Calculations with TASK in GPAW give the effective electron mass and effective hole mass of the 15 crystals that contain selenium listed in the table below. Before these calculations were made, the structures were relaxed with PBEsol, a different method.

| crystal | electron mass (mₑ) | hole mass (mₑ) |
|---|---|---|
| Zn2Cd2TeSe3 (P3m1) | 0.162 | 0.35 |
| CaSe (rock salt) | 0.404 | 0.48 |
| Cd2HgSeS2 (Imm2) | 0.150 | 0.34 |
| Zn2HgTe2Se (I-4m2) | 0.106 | 0.22 |
| MgCdSeS (P3m1) | 0.253 | 0.63 |
| MgZn2Se3 (P3m1) | 0.190 | 0.43 |
| Zn2Be3CdTe3Se3 (P31m) | 0.214 | 0.39 |
| ZnHgSe2 (P3m1) | 0.096 | 0.26 |
| BaSe (rock salt) | 0.410 | 0.57 |
| Na2Se (antifluorite) | 0.333 | 1.26 |
| Zn6Te5Se (P3m1) | 0.219 | 0.29 |
| TeSe5 (C2) | 0.123 | 0.21 |
| Zn4TeSe3 (P-43m) | 0.175 | 0.31 |
| Zn2TeSe (P3m1) | 0.183 | 0.33 |
| Cd6SeS5 (P3m1) | 0.202 | 0.53 |

A larger effective electron mass mostly goes together with a larger effective hole mass in this table, although some crystals depart from this. The tendency does not hold for Zn6Te5Se and Zn2Cd2TeSe3. Here the crystal with the larger effective electron mass, Zn6Te5Se (0.219 mₑ against 0.162 mₑ), has the smaller effective hole mass: 0.29 mₑ against 0.35 mₑ. CaSe and MgCdSeS also do not follow the tendency. With 0.404 mₑ, the effective electron mass of CaSe is larger than the 0.253 mₑ of MgCdSeS, while the effective hole mass of CaSe, 0.48 mₑ, is smaller than that of MgCdSeS, 0.63 mₑ. Averaged over the 7 crystals that contain tellurium, the effective hole mass comes to 0.30 mₑ, compared with 0.56 mₑ for the rest.